Net spin moment per atom and density for a set of crystals that contain aluminium

The table below lists net spin moment per atom and density for 9 crystals that contain aluminium. All values were calculated with PBEsol in VASP 6.6.1.

| crystal | structure | net moment per atom (μB) | density (g/cm³) |
|---|---|---|---|
| AlCoAg | half-Heusler | 0.381 | 6.5 |
| AlFe2Co4Ge | P4/nmm | 1.320 | 8.3 |
| Al2Fe3Mo3 | R-3m | 0.224 | 8.1 |
| Mn2AlAu | Pmmm | 1.487 | 9.9 |
| SmGd2AlN | P4/mmm | 4.020 | 7.5 |
| La3Al2CoO9 | P4/mmm | 0.074 | 6.9 |
| Al3Fe2Ni3 | Amm2 | 0.520 | 6.7 |
| AlCo2Ag | Heusler | 0.329 | 8.4 |
| ErAl3 | Cu3Au type | 0.613 | 5.6 |

The density is highest for Mn2AlAu (9.9 g/cm³) and lowest for ErAl3 (5.6 g/cm³). Here the density and the net spin moment per atom appear largely unrelated.